# Results for sheets that contain antimony: band gap and energy above the bulk

For 12 sheets that contain antimony, the band gap and energy above the bulk were calculated with PBE+D3(BJ) in GPAW and are given below.

```
crystal              form  band gap (eV)  energy above the bulk (J/m²)
CdPtSb3      single layer          0.000                         0.849
InSb         single layer          0.000                         0.818
SbP              4 layers          0.000                         0.782
AlIn3Bi2Sb2      2 layers          0.000                         0.739
SbPO4            2 layers          4.075                         0.584
GaSbTe3          2 layers          0.000                         0.513
GeSnSb4Te8   single layer          0.245                         0.488
Sb2As2Te5Se  single layer          0.669                         0.478
Sb4Te3Se2S       2 layers          0.236                         0.467
Sb4SeS5      single layer          0.696                         0.360
Ga2BiSbTe6       2 layers          0.276                         0.358
SbBr3        single layer          2.474                         0.175
```

Band gap and energy above the bulk mostly move in opposite directions in this set. SbPO4 and Sb4Te3Se2S do not follow this: SbPO4 has the larger band gap (4.075 eV against 0.236 eV), but its energy above the bulk is higher (0.584 J/m² against 0.467 J/m²). Of all entries, the energy above the bulk is highest for CdPtSb3, at 0.849 J/m², and lowest for SbBr3, at 0.175 J/m².